The table gives density, bulk modulus, Debye temperature and elastic constant C11 of 10 crystals that contain antimony. These are calculated values, obtained with PET-MAD-S 1.6+D3(BJ) in UPET.

```
crystal             density (g/cm³)  bulk modulus (GPa)  elastic Debye temperature (K)  C11 (GPa)
AgSbO3 (Fd-3m)                6.805              142.70                            447     222.71
Ga5SbAs2P2 (R3m)              5.029               66.94                            332     125.69
GaIn2SbP2 (P3m1)              5.093               60.98                            267     103.02
Al2SbAs (R3m)                 4.039               59.52                            316     105.25
In5SbAs4 (I-4m2)              5.665               54.55                            220      90.77
Al4GaSb5 (R3m)                4.510               52.25                            263      93.48
GaSb (zinc blende)            5.595               51.31                            247      77.05
AlGaInSb3 (P3m1)              5.220               48.07                            229      84.05
InAlSb2 (P-4m2)               5.061               47.92                            221      82.98
GaInSb2 (P-4m2)               5.664               46.18                            216      81.70
```

AgSbO3 has the highest elastic constant C11 in the table, at 222.71 GPa. GaSb has the lowest, at 77.05 GPa. The trend is positive. Crystals whose bulk modulus is higher usually show a higher elastic constant C11. GaSb and InAlSb2 do not fit. With 51.31 GPa against 47.92 GPa, GaSb has the higher bulk modulus. Its elastic constant C11, 77.05 GPa, is nonetheless lower than that of InAlSb2, 82.98 GPa. Caveat: a calculated result does not mean the crystal can be made. Some of these crystals exist only on paper.